### Crystals that contain oxygen: refractive index, volume per atom and Young's modulus

For 6 crystals that contain oxygen I ran PBEsol calculations in VASP. The table shows the resulting refractive index, volume per atom and Young's modulus.

```
crystal,structure,long-wavelength refractive index,volume per atom (Å³),Young's modulus (GPa)
Rb2O,antifluorite,1.892,25.1,27
RbHf2InO6,P4/mmm,2.095,14.8,197
Ba2HfTiO6,P4/mmm,2.366,13.5,277
Ca2ZrTiO6,P4/mmm,2.314,12.6,245
NaTi2BiO6,P4mm,2.417,12.2,89
SrTi2SnO6,Fm-3m,2.818,11.9,264
```

As a rough trend, the entries with a higher refractive index have a smaller volume per atom. One case that doesn't fit is Ba2HfTiO6 compared with Ca2ZrTiO6. The refractive index of Ba2HfTiO6 is 2.366 and that of Ca2ZrTiO6 is 2.314, but the volume per atom of Ba2HfTiO6 (13.5 Å³) is larger than the 12.6 Å³ of Ca2ZrTiO6. I get the largest volume per atom for Rb2O, 25.1 Å³, and the smallest volume per atom for SrTi2SnO6, 11.9 Å³.